### Computed density, mean nearest-neighbour distance and band gap across crystals that contain rubidium

This brief covers 10 crystals that contain rubidium. Their density, mean nearest-neighbour distance and band gap were calculated with SCAN, run in GPAW 26.7.0. Mean atomic masses are taken from the formulae, not from the calculations.

```
crystal         structure  density (g/cm³)  mean nearest-neighbour distance (Å)  band gap (eV)  mean atomic mass (u)
RbTiCuN2            P-4m2              4.5                                 2.20          1.014                  45.0
Rb3AuO              Pm-3m              4.7                                 2.98          0.219                  93.9
RbCl            rock salt              2.8                                 3.28          5.526                  60.5
RbI             rock salt              3.5                                 3.68          4.399                 106.2
RbAu5              P6/mmm             13.6                                 2.88          0.000                 178.4
CsRbCaZnBr6         F-43m              4.1                                 2.89          3.328                  80.3
Rb2Se        antifluorite              3.2                                 3.47          2.166                  83.3
RbN3               P4/mmm              2.8                                 1.65          4.261                  31.9
RbKSn2O3             R-3m              4.4                                 2.31          1.348                  58.6
Rb3Bi               Fm-3m              4.3                                 3.88          0.454                 116.3
```

The density and the band gap broadly run in opposite directions: crystals with a higher density generally have a smaller band gap. For RbTiCuN2 and Rb3Bi the order is different: RbTiCuN2 has the higher density (4.5 g/cm³ versus 4.3 g/cm³), while its band gap (1.014 eV) is larger than that of Rb3Bi (0.454 eV).